**Calculated mean nearest-neighbour distance and formation energy of crystals that contain lead**

The table lists the mean nearest-neighbour distance and formation energy of 13 crystals that contain lead, all calculated with rev-vdW-DF2 in Quantum ESPRESSO 7.5.

```
crystal       structure  mean nearest-neighbour distance (Å)  formation energy (eV/atom)
Si4Ge4PbC           R3m                                2.309                      0.3881
BePbS2             P3m1                                2.349                     -0.6567
GePb4C3          P6_3mc                                2.368                      1.2465
GePbS2           Pmc2_1                                2.511                     -0.5215
ZnPbTe2           P-6m2                                2.785                     -0.1589
Sn2Pb2Se3S           Pm                                2.838                     -0.5415
SnPbI6               R3                                2.958                     -0.7446
Pb4TeSe2S            Pm                                2.965                     -0.5279
Pb2Bi2Se5         P-3m1                                2.980                     -0.4685
Pb4Bi4Te5Se5         Pm                                3.037                     -0.3672
PbBr2         CdI2 type                                3.058                     -1.1372
Pb3Te2Se          P-3m1                                3.179                     -0.4648
PbSe          CsCl type                                3.250                     -0.3629
```

No clear relation between the mean nearest-neighbour distance and the formation energy was seen in this table. The calculated mean nearest-neighbour distance was largest for PbSe (3.250 Å) and smallest for Si4Ge4PbC (2.309 Å). For BePbS2 the mean nearest-neighbour distance was 2.349 Å and the formation energy -0.6567 eV/atom. For GePb4C3 the mean nearest-neighbour distance was almost the same, 2.368 Å, while the formation energy was clearly different, 1.2465 eV/atom.